## Computed maximum shift of a host atom and outward shift of the neighbours in point defects in crystals that contain palladium

We calculated the maximum shift of a host atom and outward shift of the neighbours of 8 point defects in crystals that contain palladium with MACE-MPA-0 in MACE and give the results in the table.

\begin{tabular}{lrrrr}
\hline
crystal & crystal structure & defect & max. shift of a host atom (Å) & mean outward shift of neighbours (Å) \\
\hline
Ni2Pd & CdI2 type & Ni vacancy, cell of 26 atoms & 0.04 & -0.004 \\
PdPt2 & CdI2 type & Pd-on-Pt antisite, cell of 27 atoms & 0.01 & -0.002 \\
Na2PdC2 & P-3m1 & Pd-on-Na antisite, −2\% biaxial strain in the (0001) plane, cell of 30 atoms & 0.22 & -0.209 \\
LuPd3 & Cu3Au type & Pd-on-Lu antisite, cell of 32 atoms & 0.04 & -0.036 \\
PdIrGe & P4/nmm & Ir vacancy, cell of 23 atoms & 0.53 & -0.143 \\
LaGa3Pd2 & P6/mmm & Ga vacancy, cell of 35 atoms & 0.32 & -0.129 \\
MnPd & CsCl type & Mn-on-Pd antisite, cell of 32 atoms & 0.02 & -0.022 \\
Y2Pd2Pb & P4/mbm & Pd-on-Pb antisite, cell of 30 atoms & 0.13 & -0.067 \\
\hline
\end{tabular}

The maximum shift of a host atom is largest for the Ir vacancy in PdIrGe (0.53 Å) and smallest for the Pd-on-Pt antisite in PdPt2 (0.01 Å). On the whole, the maximum shift of a host atom falls as the outward shift of the neighbours rises: where the outward shift of the neighbours is larger, the maximum shift of a host atom tends to be smaller. Compare the Ni vacancy in Ni2Pd and the Mn-on-Pd antisite in MnPd: the outward shift of the neighbours is -0.004 Å for the Ni vacancy in Ni2Pd and -0.022 Å for the Mn-on-Pd antisite in MnPd, while the maximum shift of a host atom is 0.04 Å and 0.02 Å. So here the larger outward shift of the neighbours goes with the larger maximum shift of a host atom.